This entry collects 14 point defects in crystals that contain carbon. For each one, the distance to the site's neighbours, density of states near the Fermi level and change in volume per atom were calculated with PBE, and the runs were done in VASP.

```
crystal     crystal structure                      defect  mean distance to neighbours (Å)  DOS within 0.4 eV of the Fermi level (states/eV per atom)  change in volume (%)
Ta3Nb3C2N4                 Pm                     8.33% O                           2.1957                                                       0.21                 0.004
Nb4C3N                  P-6m2                       25% W                           2.2159                                                       0.53                -2.510
Si4Ge2SnC3                 Cm                     16.7% B                           1.9638                                                       0.19                 2.100
TaNbC2                   R-3m  Zr-doped, cell of 28 atoms                           2.2883                                                       0.33                 0.949
Ta4WC5                   R-3m   B-doped, cell of 40 atoms                           2.2500                                                       0.35                 0.391
Si3C                    P-4m2                    16.7% Sb                           2.5202                                                       0.24                 8.519
TaNb2C3                 P-3m1  Pb-doped, cell of 24 atoms                           2.3702                                                       0.35                 3.557
HfC                 rock salt  Ti-doped, cell of 32 atoms                           2.2801                                                       0.14                -1.044
TaC                   WC type   O-doped, cell of 36 atoms                           2.3308                                                       0.70                -0.171
Ti5C2N3                I4/mmm                       10% W                           2.1500                                                       0.38                 0.547
Ti2AlC               P6_3/mmc  Ga-doped, cell of 32 atoms                           2.9747                                                       0.40                -0.163
Mn6Ga2CN               P4/mmm                    16.7% Cu                           1.9436                                                       0.75                 2.989
Ta5Al2C3                 R-3m                    16.7% Ge                           2.9651                                                       0.28                -0.322
NbMoCN                    R3m  Sb-doped, cell of 28 atoms                           2.2431                                                       0.34                 2.177
```

At 0.75 states/eV per atom, Mn6Ga2CN with 16.7% Cu tops the table in density of states near the Fermi level, while Ti-doped HfC sits at the bottom with 0.14 states/eV per atom. Within this table, the density of states near the Fermi level and the distance to the site's neighbours look unrelated.